**Films that contain hafnium: calculated surface energy and work function**

The table below lists the surface energy and work function of 11 films that contain hafnium. I calculated all values with PBEsol in Quantum ESPRESSO.

| crystal | crystal structure | film | surface energy (J/m²) | work function (eV) |
|---|---|---|---|---|
| RbHfAgTe3(010) | P2_1/m | 6.3 Å | 0.5 | 4.275 |
| HfCo(110) | CsCl type | 4.4 Å | 1.8 | 3.878 |
| HfTiC2(110) | P4/mmm | 8.9 Å | 1.8 | 4.104 |
| HfTiAg(100) | I4mm | 7.7 Å | 2.1 | 3.594 |
| Zr2HfTiN2(010) | Amm2 | 3.8 Å | 2.4 | 3.598 |
| HfRu(110) | CsCl type | 13.6 Å | 2.6 | 4.375 |
| Hf4ZnAu(100) | C2/m | 22.7 Å | 2.8 | 4.130 |
| HfTiN2(11-20) | P-6m2 | 6.1 Å | 2.9 | 3.852 |
| HfTi2N3(10-10) | P-3m1 | 10.6 Å | 2.9 | 4.088 |
| Hf2TiN3(10-10) | P-3m1 | 5.4 Å | 2.9 | 3.999 |
| HfRe2(10-10) | P6_3/mmc | 4.5 Å | 3.3 | 4.202 |

Knowing the work function of a crystal in this table tells me little about its surface energy. Averaged over the 6 crystals that contain titanium, the work function is 3.873 eV, compared with 4.172 eV for the remaining crystals.